Here we compare 13 crystals of space group P3m1 that contain nitrogen in terms of their elastic constant C12, elastic constant C33, elastic constant C11 and Young's modulus. The values were computed with MACE-MPA-0, using MACE.

\begin{tabular}{lrrrr}
\hline
crystal & C12 (GPa) & C33 (GPa) & C11 (GPa) & Young's modulus (GPa) \\
\hline
Ga6As3P2N & 64 & 145 & 108.60 & 78 \\
GaBSbN & 33 & 163 & 83.98 & 68 \\
AlGa2As2N & 55 & 180 & 116.07 & 88 \\
Al3In3As2N4 & 76 & 188 & 140.68 & 102 \\
AlGa3In4N8 & 81 & 259 & 206.05 & 159 \\
YScGaN3 & 123 & 340 & 306.89 & 202 \\
Nb4VAlN6 & 201 & 362 & 394.70 & 259 \\
Hg2SiGeN4 & 74 & 390 & 178.99 & 135 \\
Ti2NbCN2 & 170 & 447 & 480.36 & 407 \\
Ti5NbC3N3 & 174 & 472 & 540.38 & 455 \\
Ta3CrMo2N6 & 260 & 671 & 569.15 & 407 \\
TaNb4CrN6 & 216 & 673 & 553.62 & 268 \\
TiNbW3N5 & 297 & 791 & 680.76 & 474 \\
\hline
\end{tabular}

The Young's modulus is highest for TiNbW3N5 (474 GPa) and lowest for GaBSbN (68 GPa). The elastic constant C11 and the Young's modulus broadly go together: where the elastic constant C11 is higher, the Young's modulus is usually higher as well. One exception is Ta3CrMo2N6: its elastic constant C11 of 569.15 GPa is higher than that of Ti5NbC3N3 (540.38 GPa), but its Young's modulus, 407 GPa, is lower than the 455 GPa of Ti5NbC3N3. Averaged over the 3 crystals that contain titanium, the Young's modulus is 445 GPa, compared with 177 GPa for the remaining ones.